# Band gaps of crystals that contain aluminium

What follows is a table of band gaps for 13 crystals that contain aluminium, computed with G0W0@PBE in VASP 6.6.1. All calculations start from structures already relaxed with PBE. Mean atomic masses are taken from the formulas rather than calculated.

\begin{tabular}{lrr}
\hline
crystal & band gap (eV) & mean atomic mass (u) \\
\hline
AlGaSbAs (Pmm2) & 0.613 & 73.35 \\
Al3InAs4 (P-4m2) & 1.758 & 61.93 \\
AlIn2P3 (I-4m2) & 1.785 & 58.26 \\
AlGaInN3 (Pmm2) & 1.852 & 42.26 \\
ScAlInN3 (Cc) & 2.994 & 38.13 \\
AlInO3 (R3c) & 3.828 & 37.96 \\
AlInO3 (I4/mcm) & 1.633 & 37.96 \\
Al3AsP2 (I-4m2) & 2.224 & 36.30 \\
Al3AsP2 (Pmn2\_1) & 1.968 & 36.30 \\
Sc2AlInN4 (P3m1) & 2.428 & 35.97 \\
YAlO3 (I4/mcm) & 5.500 & 32.78 \\
LaAl3O6 (R3) & 6.566 & 31.59 \\
LiAlO2 (P6\_3/mmc) & 6.017 & 16.48 \\
\hline
\end{tabular}

For AlGaSbAs the band gap is 0.613 eV, the smallest in the set, whereas LaAl3O6 reaches 6.566 eV, the largest. By and large, the mean atomic mass is lower for crystals whose band gap is larger.

Compare ScAlInN3 with Al3AsP2 (Pmn2_1): ScAlInN3 has the larger band gap, 2.994 eV against 1.968 eV, while its mean atomic mass of 38.13 u is higher than the 36.30 u of Al3AsP2 (Pmn2_1). For the 5 entries that contain oxygen, the mean band gap comes to 4.709 eV. The remaining crystals average 1.953 eV.